Isotopically pure lattice thermal conductivity at 300 K and density of states near the Fermi level of crystals that contain indium

This table covers 6 crystals that contain indium. It gives their isotopically pure lattice thermal conductivity at 300 K and density of states near the Fermi level, calculated with PBEsol. The program was VASP 6.6.1. The mean atomic mass is taken directly from the formula.

```
crystal             lattice thermal conductivity at 300 K, single isotopes (W/(m K))  mean atomic mass (u)  DOS within 0.2 eV of the Fermi level (states/eV per atom)
InBSbP (P3m1)                                                                   33.4                 69.59                                                       0.36
AlInSbAs (R3m)                                                                  16.4                 84.62                                                       0.45
Al3InSb4 (Pmm2)                                                                 15.8                 85.35                                                       0.62
Ga2InSb2P (P3m1)                                                                 6.1                 88.13                                                       0.11
AlInBi2 (R3m)                                                                    4.3                139.94                                                       0.06
Ga2InBi2As (I-4m2)                                                               2.5                124.52                                                       0.13
```

The isotopically pure lattice thermal conductivity at 300 K ranges from 2.5 W/(m K) for Ga2InBi2As to 33.4 W/(m K) for InBSbP. In most cases a higher isotopically pure lattice thermal conductivity at 300 K goes with a lower mean atomic mass. This is a tendency, not a law. Not every pair fits. For AlInBi2 the isotopically pure lattice thermal conductivity at 300 K is 4.3 W/(m K) and the mean atomic mass is 139.94 u. For Ga2InBi2As they are 2.5 W/(m K) and 124.52 u. The mean atomic mass of AlInBi2 is higher, although its isotopically pure lattice thermal conductivity at 300 K is higher.